Crystals that contain sulfur: density, effective hole mass and volume per atom

The density, effective hole mass and volume per atom below were calculated for 13 crystals that contain sulfur with PBE+D3(BJ), using GPAW.

| crystal | density (g/cm³) | hole mass (mₑ) | volume per atom (Å³) |
|---|---|---|---|
| Mo3TeSe4S (Cm) | 7.0 | 1.0 | 20.023 |
| NbReWS6 (Cm) | 6.9 | 0.7 | 17.466 |
| W2Mo2SeS7 (Pm) | 6.8 | 0.7 | 17.590 |
| Mo2Se3S (P-6m2) | 6.7 | 1.1 | 19.055 |
| Pt2SnS6 (P-31m) | 6.4 | 0.7 | 20.134 |
| MoSeS (P3m1) | 6.2 | 0.8 | 18.406 |
| Mo2SeS3 (Pmm2) | 5.7 | 0.8 | 17.872 |
| Mo4SeS7 (Cm) | 5.4 | 0.7 | 17.563 |
| Sn3Se2S4 (Cm) | 5.0 | 1.1 | 23.470 |
| ZrHf2TiS8 (P2/m) | 5.0 | 0.6 | 20.774 |
| HfSn4S10 (C2/m) | 4.8 | 0.5 | 22.393 |
| ZrS2 (P6_3mc) | 3.9 | 0.7 | 22.003 |
| Al4TeSe2S (P3m1) | 3.5 | 0.3 | 25.115 |

Crystals with a higher density mostly have a smaller volume per atom. Mo3TeSe4S goes against this: its density is higher than that of Mo4SeS7 (7.0 g/cm³ against 5.4 g/cm³), yet its volume per atom is larger (20.023 Å³ against 17.563 Å³).

Mo3TeSe4S has the larger volume per atom, yet it is denser than Mo4SeS7. Its atoms average 84.82 u, against 57.27 u for Mo4SeS7, and that difference in mass decides the density. Of all entries, Mo3TeSe4S has the highest density (7.0 g/cm³) and Al4TeSe2S the lowest density (3.5 g/cm³).